**Calculated band gaps across crystals that contain silicon**

Here are 9 crystals that contain silicon with their band gaps. None of these numbers were measured. They come from PBE calculations run in PySCF 2.15.1. A separate method, PBEsol, was used earlier to relax the crystal structures. The mean atomic mass is bookkeeping. It follows from the formula of each crystal.

```
crystal    structure  mean atomic mass (u)  band gap (eV)
Si3N4         P6_3/m                    20          4.222
Si5GeC6         P3m1                    24          1.756
SrFeSiO2      P4/mmm                    41          0.000
HfTiSi2C4       P3m1                    41          1.011
FeSi           P2_13                    42          0.166
CoSi       rock salt                    44          0.000
Si3Sn             R3                    51          0.411
WMo2Si6         Immm                    60          0.000
Si3Sb4        P6_3/m                    82          0.000
```

As a rule, the band gap goes down as the mean atomic mass goes up. It is a tendency, not a law. Si3Sn and SrFeSiO2 go against the trend. The mean atomic mass is 51 u for Si3Sn and 41 u for SrFeSiO2. But the band gap is 0.411 eV for Si3Sn and 0.000 eV for SrFeSiO2, so it is larger for Si3Sn. The band gaps here come from PBE. Such values are usually smaller than measured ones.